**Crystals of two elements with their calculated densities of states near the Fermi level**

Listed are 11 crystals of two elements and their densities of states near the Fermi level. The calculations used LDA and were carried out in CP2K 2026.2. The crystal structures were relaxed beforehand with r2SCAN. No calculation lies behind the mean atomic mass. It follows directly from the formula.

```
crystal  structure  DOS within 0.2 eV of the Fermi level (states/eV per atom)  mean atomic mass (u)
La2Hg     P6_3/mmc                                                      1.324                 159.5
Ag2Te         Cmce                                                      0.111                 114.4
NiSb2         Pnnm                                                      0.422                 100.7
Si7Pb3         R3m                                                      0.069                  81.8
CaAg          Cmcm                                                      0.579                  74.0
CoGe2       rutile                                                      0.492                  68.1
Zn3P2        Pn-3m                                                      0.146                  51.6
AlNi2        P-3m1                                                      0.572                  48.1
CuO           Cmce                                                      0.731                  39.8
Sc3O        P6_322                                                      1.467                  37.7
SiC      NiAs type                                                      0.117                  20.0
```

At one end of the density of states near the Fermi level column stands Sc3O with 1.467 states/eV per atom. At the other end stands Si7Pb3 with 0.069 states/eV per atom. The density of states near the Fermi level and the mean atomic mass show no clear relation in this table.